This table covers 9 films with (11-20) faces. For each crystal it gives ionisation energy, minimum direct gap, electron affinity and surface energy, as calculated with PBE in SIESTA.

| crystal | crystal structure | film | ionisation energy (eV) | minimum direct gap (eV) | electron affinity (eV) | surface energy (J/m²) |
|---|---|---|---|---|---|---|
| GaInSbP(11-20) | P3m1 | 8.5 Å | 4.71 | 1.02 | 3.69 | 0.2 |
| SnPbTe3(11-20) | R3m | 6.5 Å | 4.66 | 0.50 | 4.27 | 0.3 |
| GaInSe3(11-20) | R3c | 3.4 Å | 5.92 | 0.75 | 5.32 | 0.3 |
| CdS(11-20) | wurtzite | 6.2 Å | 5.97 | 2.20 | 3.78 | 0.4 |
| Mg2SeS(11-20) | P3m1 | 4.1 Å | 6.32 | 3.69 | 2.81 | 0.5 |
| CaGa2GeTe(11-20) | P6_3mc | 8.5 Å | 3.83 | 0.32 | 3.52 | 0.6 |
| SnGeSiC(11-20) | R3m | 3.8 Å | 4.72 | 0.92 | 3.91 | 0.8 |
| MgZnO2(11-20) | R3m | 6.5 Å | 5.46 | 2.28 | 3.33 | 1.3 |
| Y2ScAlN4(11-20) | R-3m | 8.2 Å | 2.66 | 0.47 | 2.19 | 2.2 |

At 6.32 eV, Mg2SeS(11-20) has the highest ionisation energy in the table. At the other end stands Y2ScAlN4(11-20), with 2.66 eV. The table shows a tendency. As the minimum direct gap grows, the ionisation energy mostly grows as well. Compare GaInSbP(11-20) with GaInSe3(11-20). The minimum direct gap of GaInSbP(11-20) is larger: 1.02 eV against 0.75 eV. The ionisation energy of GaInSbP(11-20) is lower: 4.71 eV against 5.92 eV.